In this section we turn to 6 crystals of space group P-62m, whose band gaps were calculated with r2SCAN using Quantum ESPRESSO and are set out in the table below. The geometries on which these values rest were obtained earlier by relaxation with PBEsol. The mean atomic mass in the table is not a result of the calculations but follows directly from the chemical formula.

| crystal | band gap (eV) | mean atomic mass (u) |
|---|---|---|
| Ti6Si2B | 0.000 | 39.35 |
| LiO | 2.493 | 11.47 |
| KO | 2.684 | 27.55 |
| NaO | 2.399 | 19.49 |
| NbMnSi | 0.000 | 58.64 |
| Ti3Ni3Si2B | 0.000 | 42.96 |

The band gap and the mean atomic mass tend to run in opposite directions: where the band gap is larger, the mean atomic mass is mostly lower. A departure from this tendency is seen for KO and LiO. Of the two, KO has the larger band gap, 2.684 eV compared with 2.493 eV, whereas its mean atomic mass, 27.55 u, is higher than the 11.47 u of LiO. A mean band gap of 2.525 eV is found for the 3 crystals that contain oxygen, and of 0.000 eV for the rest. The band gap shows no consistent trend along the series LiO 2.493 eV, NaO 2.399 eV, KO 2.684 eV, in which one element descends its group of the periodic table.